Exercise: maximum atomic spin moment, volume per atom and formation energy for a set of crystals that contain oxygen

For this exercise we take 10 crystals that contain oxygen and tabulate their maximum atomic spin moment, volume per atom and formation energy. Every value was calculated with PBE+U, using VASP.

```
crystal            max. spin moment of an atom (μB)  volume per atom (Å³)  formation energy (eV/atom)
LiCoRe2O8 (C2/c)                               2.31                  11.6                      -1.971
SrMn4O7 (C2/c)                                 4.05                  15.7                      -2.073
K2Fe2O3F2 (C2/m)                               4.18                  18.1                      -2.179
KSrFeO3 (Cmce)                                 4.11                  16.9                      -2.233
Nb2Co3O8 (C2/c)                                2.67                  12.8                      -2.244
Fe2B2O5 (P-1)                                  3.76                  10.5                      -2.289
Li5NiSi2O8 (C2)                                2.10                  10.7                      -2.514
BaNaV2O6 (P4/mmm)                              0.71                  11.7                      -2.538
Ba4NaCrO6 (Cmcm)                               2.84                  18.9                      -2.552
Eu2LuTaO6 (Fm-3m)                              6.74                  14.3                      -3.581
```

No crystal in the table exceeds the formation energy of LiCoRe2O8, which is -1.971 eV/atom, and none falls below that of Eu2LuTaO6, which is -3.581 eV/atom. The maximum atomic spin moment does not follow the formation energy in any obvious way here.